In the table, 10 crystals with the half-Heusler structure are listed together with their lattice parameter a, elastic constant C12 and maximum zone-centre phonon frequency without LO shift, obtained from PET-MAD-S 1.6 calculations performed in UPET.

```
crystal  a (Å)  C12 (GPa)  max. phonon at Γ, no LO shift (cm⁻¹)
PdPtSi   5.685     141.70                                   312
InIrP    6.060     126.64                                   200
HfRuTe   6.269     100.15                                   199
LiMgHg   6.304      34.26                                   378
LiAlSn   6.419      31.02                                   282
InAgAu   6.444      74.61                                   131
YCdPd    6.639      50.38                                   145
CaHgBi   7.168      47.05                                   133
KInSn    7.388      12.75                                   165
CaTlBi   7.481      41.82                                   104
```

The elastic constants C12 roughly run against the lattice parameters a, with the lower elastic constants C12 found mostly among the crystals of larger lattice parameter a. A counterexample is YCdPd, whose lattice parameter a (6.639 Å) is larger than that of LiMgHg (6.304 Å) but whose elastic constant C12 (50.38 GPa) is higher than the value for LiMgHg (34.26 GPa). For CaHgBi and LiAlSn, the tendency is not followed either. CaHgBi is found to have the larger lattice parameter a of the two (7.168 Å and 6.419 Å, respectively), whereas the elastic constant C12 calculated for CaHgBi (47.05 GPa) is higher than that calculated for LiAlSn (31.02 GPa). The lowest elastic constant C12 was calculated for KInSn, 12.75 GPa, whereas PdPtSi reaches the highest elastic constant C12 in the set, 141.70 GPa.